# Table of defect formation energy, maximum shift of a host atom and outward shift of the neighbours for scandium vacancies in crystals that contain nitrogen

The table lists 8 scandium vacancies in crystals that contain nitrogen together with their defect formation energy, maximum shift of a host atom and outward shift of the neighbours, as calculated with SevenNet-l3i5+D3(BJ) in SevenNet 0.13.0.

```
crystal,crystal structure,defect,defect formation energy (eV),max. shift of a host atom (Å),mean outward shift of neighbours (Å)
Sc3GaN4,P-43m,"Sc vacancy, cell of 31 atoms",9.326,0.245,0.232
YScInN3,Pmmm,"Sc vacancy, cell of 23 atoms",7.675,0.250,0.212
YSc3InN5,Imm2,"Sc vacancy (site 3 of 3), cell of 29 atoms",7.473,0.231,0.209
YSc3In2N6,Pmm2,"Sc vacancy (site 3 of 3), cell of 23 atoms",7.526,0.225,0.190
Sc3Al2GaN6,R3,"Sc vacancy, cell of 23 atoms",9.782,0.399,0.146
ScInN2,P4/mmm,"Sc vacancy, cell of 31 atoms",7.325,0.155,0.139
Sc2AlInN4,R-3m,"Sc vacancy, cell of 31 atoms",7.250,0.168,0.114
ScGaInN3,Imm2,"Sc vacancy, −2.4% biaxial strain in the (001) plane, cell of 29 atoms",9.361,0.126,0.055
```

As a rough rule here, the larger the outward shift of the neighbours, the larger the maximum shift of a host atom. A case that breaks the pattern is the Sc vacancy in Sc3GaN4 next to the Sc vacancy in Sc3Al2GaN6. Its outward shift of the neighbours is larger, 0.232 Å compared with 0.146 Å, and still its maximum shift of a host atom is smaller, 0.245 Å compared with 0.399 Å. The defects are neutral, and their energies are for atoms exchanged with the pure elements.